### Computed density of states near the Fermi level and defect formation energy for point defects in crystals that contain scandium

We worked through 10 point defects in crystals that contain scandium in VASP 6.6.1, computing the density of states near the Fermi level and defect formation energy of each with PBE, and the results went into the table below.

| crystal | crystal structure | defect | DOS within 0.4 eV of the Fermi level (states/eV per atom) | defect formation energy (eV) |
|---|---|---|---|---|
| Sc2CO | P-6m2 | Li interstitial, cell of 33 atoms | 0.111 | 0.522 |
| ScP | rock salt | Sc vacancy, cell of 31 atoms | 0.252 | 6.133 |
| ScTi3N4 | Pm-3m | N interstitial, cell of 33 atoms | 0.353 | 3.585 |
| ScNbSi2 | Pmc2_1 | Si vacancy (next to 3 Nb, 4 Sc and 2 Si), cell of 31 atoms | 0.475 | 2.482 |
| ScAu3 | P6_3/mmc | Sc interstitial, cell of 25 atoms | 0.512 | 1.038 |
| Sc2GaBi3 | P-6m2 | Ga interstitial, cell of 25 atoms | 0.574 | 0.337 |
| ScTaFeCo | P4mm | Co-on-Ta antisite, cell of 32 atoms | 0.723 | 1.128 |
| ScTaFe3Pt3 | P-4m2 | Fe-on-Pt antisite (next to 4 Fe, 4 Pt and 4 Sc), −1% biaxial strain in the (001) plane, cell of 32 atoms | 0.750 | 1.721 |
| ScFeGe | P-62m | Ge vacancy (next to 3 Fe and 6 Sc), cell of 26 atoms | 0.969 | 3.081 |
| Ba6NaSc | P-6m2 | Sc interstitial, cell of 25 atoms | 1.828 | 1.306 |

The defect formation energies and densities of states near the Fermi level in the table did not line up in any clear way. Of all the crystals, the Sc vacancy in ScP had the highest defect formation energy, 6.133 eV, and the Ga interstitial in Sc2GaBi3 had the lowest defect formation energy, 0.337 eV.

The defects were neutral, and their energies were for atoms exchanged with the pure elements.